Crystals that contain gallium: volume per atom, formation energy and density of states near the Fermi level

For 9 crystals that contain gallium, the table gives volume per atom, formation energy and density of states near the Fermi level as calculated with PBEsol in VASP.

| crystal | volume per atom (Å³) | formation energy (eV/atom) | DOS within 0.2 eV of the Fermi level (states/eV per atom) |
|---|---|---|---|
| Al3GaAs2N2 (R3m) | 15.9 | -0.45 | 0.166 |
| SrGa4 (I4/mmm) | 20.5 | -0.45 | 0.213 |
| MnGa4 (Im-3m) | 16.8 | -0.21 | 0.444 |
| LiGa3Hg3Bi (P4mm) | 21.4 | -0.06 | 0.375 |
| Ga2NiAu (P3m1) | 15.0 | -0.06 | 0.427 |
| Ga2CuSn (Pmm2) | 17.9 | 0.04 | 0.315 |
| Ga5Hg (P-6m2) | 19.0 | 0.05 | 0.360 |
| Ga2InSbN2 (I-4m2) | 17.7 | 0.06 | 0.267 |
| Ga2InTl3C3 (P-62m) | 18.7 | 0.78 | 0.296 |

Here the density of states near the Fermi level says little about the formation energy.